# Crystals that contain zirconium: formation energy, Fermi velocity and density

The formation energy, Fermi velocity and density of 8 crystals that contain zirconium were calculated with LDA in VASP 6.6.1, and the results are collected in the following table. The mean atomic mass is not a result of the calculations but follows directly from the chemical formula.

| crystal | structure | mean atomic mass (u) | formation energy (eV/atom) | mean Fermi velocity (×10⁵ m/s) | density (g/cm³) |
|---|---|---|---|---|---|
| ZrPt3 | Cu3Au type | 169.12 | −1.0739 | 3.8 | 17.8 |
| ZrTiIrMo | F-43m | 106.82 | −0.5619 | 3.7 | 11.2 |
| ZrHfN2 | R-3m | 74.43 | −2.2098 | 8.8 | 10.9 |
| ZrNi2Sb | Heusler | 82.59 | −0.4877 | 6.2 | 9.3 |
| ZrTaSi2 | Pmmm | 82.09 | −0.4273 | 5.6 | 8.4 |
| ZrGe | rock salt | 81.93 | −0.8390 | 4.8 | 7.0 |
| ZrSiGe2 | Amm2 | 66.14 | −0.1438 | 4.5 | 5.5 |
| ZrTiSi2 | Pmmm | 48.82 | −0.6023 | 4.7 | 5.2 |

Mean atomic mass and density are positively correlated in this set: crystals whose mean atomic mass is higher mostly have a higher density. ZrTaSi2 and ZrHfN2 run counter to this tendency. With 82.09 u, ZrTaSi2 has a higher mean atomic mass than ZrHfN2 with 74.43 u, but a lower density: 8.4 g/cm³ compared with 10.9 g/cm³. The lower density of ZrTaSi2 compared with ZrHfN2, despite its heavier atoms, follows from its volume per atom of 16.2 Å³, against 11.4 Å³. Density being mean atomic mass over volume per atom, no other factor is involved. Averaged over the 3 crystals that contain silicon, the density is 6.4 g/cm³. For the remaining crystals the mean is 11.2 g/cm³.